# Results for point defects in crystals that contain germanium: change in volume per atom and substitution energy

For 14 point defects in crystals that contain germanium, we calculated the change in volume per atom and substitution energy with r2SCAN, using VASP. The results are collected in the following table.

| crystal | crystal structure | defect | change in volume (%) | substitution energy (eV) |
|---|---|---|---|---|
| ZrGeO4 | I4_1/a | Si-doped, cell of 24 atoms | -1.460 | -3.217 |
| SiGe5 | P3m1 | P-doped, cell of 36 atoms | 0.253 | 0.561 |
| ZrGe3O8 | Immm | Bi-doped, cell of 24 atoms | 6.728 | 3.681 |
| Si5Ge2 | Imm2 | As-doped, cell of 28 atoms | -0.289 | 0.514 |
| GeSiC2 | P-4m2 | B-doped, cell of 32 atoms | 1.475 | 2.135 |
| Si3Ge | P-6m2 | P-doped, cell of 32 atoms | -0.528 | 0.281 |
| Si7Ge | P3m1 | Sn-doped, cell of 32 atoms | 1.609 | 0.721 |
| Ge | Ia-3 | As-doped, cell of 32 atoms | 0.563 | 0.268 |
| SiGe | R-3m | P-doped, cell of 32 atoms | -0.845 | 0.518 |
| Si3Ge2 | R-3m | P-doped, cell of 30 atoms | -0.774 | 0.488 |
| Zn4Si3GeN8 | P1 | C-doped, cell of 32 atoms | 0.900 | 3.733 |
| Ti4Si3Ge | Fmmm | Ni-doped, cell of 32 atoms | -1.575 | -0.501 |
| GeCS4 | I-4 | Sb-doped, cell of 30 atoms | 3.220 | 1.562 |
| Hf2Ge | I4/mcm | Sb-doped, cell of 24 atoms | 1.790 | 0.877 |

- On the whole, a higher substitution energy tends to come with a larger change in volume per atom.
- This does not hold for P-doped SiGe and As-doped Ge. The substitution energy of P-doped SiGe is higher (0.518 eV against 0.268 eV), but its change in volume per atom of -0.845 % is smaller than the 0.563 % of As-doped Ge.
- The 9 crystals that contain silicon have a mean change in volume per atom of 0.025 %, while the others average 2.168 %.
- Of all crystals here, Ni-doped Ti4Si3Ge comes out with the smallest change in volume per atom, -1.575 %. At the other end is Bi-doped ZrGe3O8, with 6.728 %.

These are neutral defects. Their energies are calculated for atoms exchanged with the pure elements.